The table lists effective electron mass and effective hole mass for 8 crystals that contain tellurium, all calculated with PBE+U in VASP. The crystal structures used here come from relaxations done with PBEsol.

| crystal | structure | electron mass (mₑ) | hole mass (mₑ) |
|---|---|---|---|
| MnCdTeSe | R3m | 0.086 | 0.19 |
| Zn2Cd2TeSe3 | Pm | 0.090 | 0.23 |
| Mn2ZnCdTe4 | Cm | 0.098 | 0.21 |
| Zn2TeSe | Cm | 0.114 | 0.25 |
| MgZn2CdTe4 | P3m1 | 0.116 | 0.31 |
| Zn4TeSe2S | Cm | 0.143 | 0.29 |
| Zn2Pb2TeSe3 | Pm | 0.229 | 0.63 |
| FeCu2SiTe4 | Fmm2 | 0.459 | 0.26 |

On the whole, crystals with a larger effective electron mass also have a larger effective hole mass, though not without exception. Against the trend, FeCu2SiTe4 has an effective hole mass of 0.26 mₑ, smaller than the 0.31 mₑ of MgZn2CdTe4, even though its effective electron mass of 0.459 mₑ is larger than the 0.116 mₑ of MgZn2CdTe4. The 4 crystals that contain cadmium have a mean effective electron mass of 0.098 mₑ, the others one of 0.236 mₑ.